Using the unnamed code at the PBE+D3(BJ) level, we calculated the ionisation energy, electron affinity and minimum direct gap of 7 sheets that contain chlorine. The values are listed below.

```
crystal	form	ionisation energy (eV)	electron affinity (eV)	minimum direct gap (eV)
MgCl2	parallel, Cl over Cl	8.23	2.30	5.9
LuYCl6	3 layers	8.16	3.37	4.8
CdCl2	4 layers	7.94	4.34	3.6
MgCdCl4	5 layers	7.86	3.88	4.0
LiBiBr2Cl2	5 layers	6.78	4.16	2.9
Zr2TiSnN4Cl4	2 layers	6.61	5.27	1.3
Re3Se4Cl	single layer	6.30	5.13	1.3
```

If the crystals are compared in pairs, the one with the larger electron affinity usually has the smaller minimum direct gap. Compare CdCl2 with LiBiBr2Cl2: CdCl2 has the larger electron affinity (4.34 eV against 4.16 eV) but the larger minimum direct gap (3.6 eV against 2.9 eV).